All values in the table below are results of calculations with PBEsol in the unnamed code. They give the net spin moment per atom, volume per atom and formation energy of 15 crystals of space group I4/mmm.

```
crystal,net moment per atom (μB),volume per atom (Å³),formation energy (eV/atom)
Ba2CoCu2Se2O2,0.2,17.5,-1.31
Ba2Mn3As2O2,0.8,17.3,-1.26
Ti5In2CoN2,0.1,13.7,-0.85
FeSiGe,0.0,13.1,-0.30
HoRu2Sn2,0.7,21.1,-0.24
Ti2AlAg,0.2,16.0,-0.20
BaMnSn2,0.0,29.3,-0.18
MnCoNi4Pt2Mo8,0.1,13.3,-0.09
NiPt2,0.5,13.6,-0.06
Fe2NiPd5,1.1,13.5,-0.05
Co2NiPt5,0.8,13.5,-0.05
FeCo4Ni4,1.3,10.5,-0.01
FeCo8,1.7,10.5,0.02
LiNi8,0.5,10.4,0.03
CoCu8,0.1,11.2,0.08
```

The volume per atom ranges from 10.4 Å³ for LiNi8 to 29.3 Å³ for BaMnSn2. The formation energy and the volume per atom tend to move in opposite directions across the table.

The tendency does not hold for BaMnSn2 and Ti5In2CoN2. With a formation energy of -0.18 eV/atom, BaMnSn2 exceeds Ti5In2CoN2 (-0.85 eV/atom), but the volume per atom of BaMnSn2, 29.3 Å³, is larger than that of Ti5In2CoN2, 13.7 Å³. Another case of this kind concerns NiPt2 and FeSiGe. Although the formation energy of NiPt2 (-0.06 eV/atom) is higher than that of FeSiGe (-0.30 eV/atom), the volume per atom of NiPt2, 13.6 Å³, is larger than the 13.1 Å³ found for FeSiGe. Averaged over the 3 crystals that contain barium, the volume per atom is 21.4 Å³, compared with 13.4 Å³ for the others.